Listed below are the ionisation energy, band gap and electron affinity of 12 films that contain aluminium. None of the values is taken from experiment: each was calculated with r2SCAN+D3(BJ), with VASP used for the runs. The geometries were taken from an earlier relaxation carried out with PBEsol.

```
crystal	crystal structure	film	ionisation energy (eV)	band gap (eV)	electron affinity (eV)
Al4C3(11-20)	R-3m	5.0 Å	4.77	0.47	4.305
Al2BAs3(010)	–	11 Å, As at the surface	4.84	0.80	4.039
Al2O3(0001)	–	9 Å, Al at the surface	7.03	5.69	1.348
Al2BAs2P(010)	–	11 Å, P at the surface	4.90	0.93	3.961
AlAs(11-20)	wurtzite	8.0 Å	5.81	1.99	3.821
Al3GaO6(0001)	–	9 Å, Ga at the surface	6.68	4.61	2.072
AlP(110)	zinc blende	11.6 Å	6.02	1.57	4.453
Al2CS(11-20)	P3m1	8.6 Å	4.84	1.66	3.178
Al3GaSb4(11-20)	R3m	4.4 Å	5.26	1.55	3.707
Al5Sb4As(11-20)	R3m	8.6 Å	5.18	0.98	4.198
Al2InAsP2(100)	Imm2	8.0 Å	5.70	1.61	4.095
AlGaAsN(11-20)	R3m	7.1 Å	5.17	0.71	4.452
```

- Of the crystals listed, Al2O3(0001) has the largest band gap (5.69 eV), while Al4C3(11-20) has the smallest band gap (0.47 eV).
- On the whole, a higher ionisation energy is accompanied by a larger band gap, though some exceptions occur.
- The trend does not hold for Al5Sb4As(11-20) and Al2CS(11-20): although Al5Sb4As(11-20) has the higher ionisation energy of the two (5.18 eV against 4.84 eV), its band gap of 0.98 eV is smaller than the 1.66 eV of Al2CS(11-20).
- The table may be divided into the 6 crystals that contain arsenic and the others. The mean band gap is 1.17 eV in the first group and 2.59 eV in the second.